## Calculated gap between filled and empty levels and defect formation energy for oxygen interstitials

This section reports calculated gap between filled and empty levels and defect formation energy for 17 oxygen interstitials. All values come from PBE calculations carried out in VASP 6.6.1.

| crystal | crystal structure | defect | gap between filled and empty levels (eV) | defect formation energy (eV) |
|---|---|---|---|---|
| AlN | wurtzite | O interstitial, cell of 37 atoms | 3.771 | 1.4 |
| KLiTe | P4/nmm | O interstitial, −1% biaxial strain in the (001) plane, cell of 25 atoms | 1.857 | −1.2 |
| SnPb4Se3S2 | R-3m | O interstitial, cell of 31 atoms | 0.199 | −0.4 |
| Na2SO4 | Fddd | O interstitial, cell of 29 atoms | 3.981 | 2.2 |
| YScAlN3 | C2/m | O interstitial, cell of 37 atoms | 0.653 | −0.1 |
| HfGeO4 | I4_1/a | O interstitial, cell of 25 atoms | 3.971 | 2.4 |
| Mg4SiSnO8 | F-43m | O interstitial, cell of 29 atoms | 2.540 | 1.6 |
| In4Sb3As | P-43m | O interstitial, cell of 33 atoms | 0.000 | −1.1 |
| BaO2 | I4/mmm | O interstitial, cell of 25 atoms | 2.721 | 3.8 |
| ZrO2 | rutile | O interstitial, cell of 25 atoms | 3.655 | 6.4 |
| MgCdSn2O6 | R3 | O interstitial, cell of 41 atoms | 1.331 | 1.8 |
| GaIn4As5 | Imm2 | O interstitial, cell of 31 atoms | 0.000 | −1.0 |
| Si3GeO8 | Cmmm | O interstitial, cell of 25 atoms | 3.514 | 4.5 |
| TaAlN2O | Cc | O interstitial, cell of 41 atoms | 2.882 | −0.2 |
| AgCl | rock salt | O interstitial, cell of 33 atoms | 0.888 | 1.3 |
| Mg2TiGeO6 | R3 | O interstitial, cell of 41 atoms | 2.859 | 1.8 |
| Si | P6_3/mmc | O interstitial, cell of 37 atoms | 0.421 | −2.5 |

Crystals with a higher defect formation energy tend, on the whole, to have a larger gap between filled and empty levels as well. An exception is the O interstitial in BaO2 compared with the O interstitial in AlN: although the defect formation energy of the O interstitial in BaO2 is higher (3.8 eV against 1.4 eV), its gap between filled and empty levels is smaller (2.721 eV against 3.771 eV).

In the same way, although the defect formation energy of the O interstitial in MgCdSn2O6 (1.8 eV) is higher than that of the O interstitial in TaAlN2O (−0.2 eV), the gap between filled and empty levels of the O interstitial in MgCdSn2O6 (1.331 eV) is smaller than that of the O interstitial in TaAlN2O (2.882 eV). In terms of defect formation energy, the O interstitial in ZrO2 (6.4 eV) and the O interstitial in Si (−2.5 eV) mark the two ends of the range.

Energies are quoted for neutral defects and refer to atoms being exchanged with the pure elements.